Using CP2K and PBE, we calculated the effective hole mass, volume per atom, effective electron mass and density of 11 crystals of space group Imm2, and the table that follows lists them for each crystal.

```
crystal,hole mass (mₑ),volume per atom (Å³),electron mass (mₑ),density (g/cm³)
Si3Sn2O10,2.551,26.51,0.778,2.01
HfSi2GeO8,1.616,9.70,0.351,6.21
Si2GeSnO8,1.452,9.71,0.274,5.35
ScGaInN3,0.467,11.60,0.132,6.48
AlGaInN3,0.341,12.78,0.139,5.49
AlGaInP3,0.223,22.71,0.124,3.71
Al4GaAs5,0.191,23.75,0.087,3.86
AlB2Sb3,0.178,22.13,0.288,5.18
TaNbN2,0.162,10.88,0.476,11.51
GaIn4P5,0.103,25.43,0.041,4.47
Si3Ge7,0.077,22.80,0.125,4.32
```

As a rule, though not without exceptions, the crystals whose density is higher are those whose volume per atom is smaller. Not every pair follows the trend. Compare GaIn4P5 and AlGaInP3: the density is 4.47 g/cm³ for GaIn4P5 and 3.71 g/cm³ for AlGaInP3, while the volume per atom is 25.43 Å³ and 22.71 Å³, so here the volume per atom is larger for the crystal whose density is higher. It may seem surprising that GaIn4P5 is denser than AlGaInP3 while taking up more volume per atom. The explanation is the mean atomic mass, which is 68 u for GaIn4P5 and only 51 u for AlGaInP3. Density is mass over volume per atom, and the heavier atoms more than make up for the extra room. Of all the crystals here, TaNbN2 has the highest density (11.51 g/cm³), while Si3Sn2O10 has the lowest (2.01 g/cm³). A mean density of 7.83 g/cm³ is found for the 3 crystals that contain nitrogen, against 4.39 g/cm³ for all the others.